Calculations with PBEsol, run in VASP, gave the electron affinity, ionisation energy and band gap of 6 films with (100) faces, which are listed in the table.

| crystal | crystal structure | film | electron affinity (eV) | ionisation energy (eV) | band gap (eV) |
|---|---|---|---|---|---|
| NaN3(100) | C2/m | 8.9 Å | 1.483 | 5.6 | 4.1 |
| Cs3H3Br2F4(100) | – | 9 Å, Br at the surface | 2.261 | 6.3 | 4.0 |
| MgZnHgTe3(100) | Imm2 | 6.7 Å | 3.881 | 5.2 | 1.3 |
| Si5C(100) | I-4m2 | 5.3 Å, H-capped | 3.902 | 4.1 | 0.2 |
| In3SbP2(100) | I-4m2 | 8.6 Å | 4.040 | 4.7 | 0.7 |
| CaMnO3(100) | Pnma | 10.6 Å | 5.127 | 5.5 | 0.3 |

CaMnO3(100) gave the largest electron affinity of all the crystals listed (5.127 eV), and NaN3(100) gave the smallest electron affinity (1.483 eV). On the whole, the band gap was smaller where the electron affinity was larger, although the tendency was not strict. The tendency did not hold for In3SbP2(100) and Si5C(100). Although the electron affinity of In3SbP2(100) was larger (4.040 eV, compared with 3.902 eV), its band gap came out larger (0.7 eV, compared with 0.2 eV).